## On the volume per atom and density of crystals of space group P4/mmm that contain nitrogen

We calculated the volume per atom and density of 9 crystals of space group P4/mmm that contain nitrogen with MACE-MPA-0, using MACE, and the results are given below. The mean atomic mass came from the formula, not from the calculations.

| crystal | mean atomic mass (u) | volume per atom (Å³) | density (g/cm³) |
|---|---|---|---|
| Zn3BN3 | 35.6 | 10.92 | 5.41 |
| Ca6TeCN2 | 40.8 | 21.14 | 3.21 |
| Sc2InN3 | 41.1 | 12.02 | 5.68 |
| TiMoN2 | 43.0 | 9.79 | 7.29 |
| ZrMoN2 | 53.8 | 11.31 | 7.90 |
| TaNb4VN6 | 57.3 | 10.74 | 8.86 |
| Nb8N5 | 62.6 | 12.81 | 8.11 |
| LuYN2 | 73.0 | 14.15 | 8.57 |
| HfMoN2 | 75.6 | 11.11 | 11.31 |

As a tendency, crystals with a higher density also showed a higher mean atomic mass. This did not hold for Zn3BN3 and Ca6TeCN2. Zn3BN3 had a higher density (5.41 g/cm³, against 3.21 g/cm³ for Ca6TeCN2), and yet its mean atomic mass was lower: 35.6 u against 40.8 u. The atoms of Ca6TeCN2 were heavier, yet it was less dense than Zn3BN3. The reason was the volume per atom, 21.14 Å³ for Ca6TeCN2 and 10.92 Å³ for Zn3BN3.